This table contains 15 point defects in crystals that contain selenium together with their change in volume per atom and distance to the site's neighbours, each calculated with SevenNet-0+D3(BJ) as implemented in SevenNet.

| crystal | crystal structure | defect | change in volume (%) | mean distance to neighbours (Å) |
|---|---|---|---|---|
| Mo4Te3Se2S3 | P3m1 | Sb-doped, cell of 36 atoms | -0.150 | 2.7084 |
| Ga3InSe3S | P3m1 | 8.33% Cl | -0.706 | 2.5411 |
| GaIn3Te2Se2 | P3m1 | Cl-doped, cell of 32 atoms | 0.527 | 2.6937 |
| Hf4TeSe7 | Pm | 14.3% Bi | 7.024 | 3.0505 |
| Ga4TeSe3 | P3m1 | Zn-doped, cell of 32 atoms | -0.017 | 2.5771 |
| In4TeSe2S | P3m1 | Bi-doped, cell of 32 atoms | -0.033 | 2.9115 |
| Sb4Te5Se | R3m | S-doped, cell of 40 atoms | -0.319 | 2.7316 |
| BiSb3Te5Se | R3m | Ge-doped, cell of 30 atoms | -0.878 | 3.0032 |
| W2Se3S | C2/m | 16.7% Cl | -0.709 | 2.5391 |
| Sn2SeS3 | P3m1 | 16.7% P | -1.312 | 2.5779 |
| Cu2ZnSnSe4 | I-4 | 10% Cd | 1.979 | 2.6384 |
| Al2GaInSe6 | P1 | 16.7% Ti | 0.316 | 2.4104 |
| Mo4Se3S5 | P3m1 | Fe-doped, cell of 36 atoms | -0.145 | 2.3771 |
| Sb2TeSe2 | R3m | P-doped, cell of 35 atoms | -1.048 | 2.8589 |
| Se | P3_221 | 5.56% P | -1.207 | 2.2976 |

Of the crystals in the table, Hf4TeSe7 with 14.3% Bi has the largest distance to the site's neighbours (3.0505 Å) and Se with 5.56% P the smallest distance to the site's neighbours (2.2976 Å). Sorting the crystals by change in volume per atom does not produce any clear ordering in distance to the site's neighbours. For the 8 crystals that contain tellurium, the mean distance to the site's neighbours is 2.8169 Å. For the remaining crystals it is 2.4831 Å.